For 15 crystals that contain chlorine, we calculated the density and volume per atom with PBE, using the unnamed code, and collect the results in the following table. No calculation is needed for the mean atomic mass, which follows from the formula.

```
crystal  structure  mean atomic mass (u)  density (g/cm³)  volume per atom (Å³)
B3N2Cl      P6/mmm                 15.98             1.61                  16.4
Ti2Cl       P6/mmm                 43.73             4.08                  17.8
Be2SbCl       Cmmm                 43.81             3.58                  20.3
LiCl        P6_3mc                 21.20             1.68                  20.9
Si3Cl2        P6mm                 31.03             2.27                  22.7
CdCoCl4       Cmmm                 52.19             3.73                  23.3
Na3Cl2      P4/mbm                 27.97             1.82                  25.6
CaPtCl6        R-3                 55.98             3.63                  25.6
Zr5Cl         F222                 81.93             5.26                  25.8
SrCdCl4     P4/mmm                 56.97             3.58                  26.4
Sr2Cl3       P-3m1                 56.32             3.33                  28.1
Si3Cl2      P6/mmm                 31.03             1.77                  29.1
PdCl4       I4/mmm                 49.64             2.80                  29.5
Sr3Cl4       Pm-3m                 57.81             3.16                  30.4
SrCl2        P-6m2                 52.84             2.29                  38.4
```

Looking down the table, one sees that the mean atomic mass mostly follows the density: crystals with a higher density usually have a higher mean atomic mass. A comparison of Ti2Cl with Sr3Cl4 runs against this tendency: Ti2Cl has a higher density (4.08 g/cm³ against 3.16 g/cm³), and yet its mean atomic mass, 43.73 u, is lower than the 57.81 u of Sr3Cl4. Its heavier atoms would make Sr3Cl4 denser, but its volume per atom of 30.4 Å³, against 17.8 Å³ for Ti2Cl, more than offsets this. Density is mean atomic mass divided by volume per atom, which explains the result completely. Of all entries, Zr5Cl shows the highest density, at 5.26 g/cm³, while B3N2Cl shows the lowest density, at 1.61 g/cm³.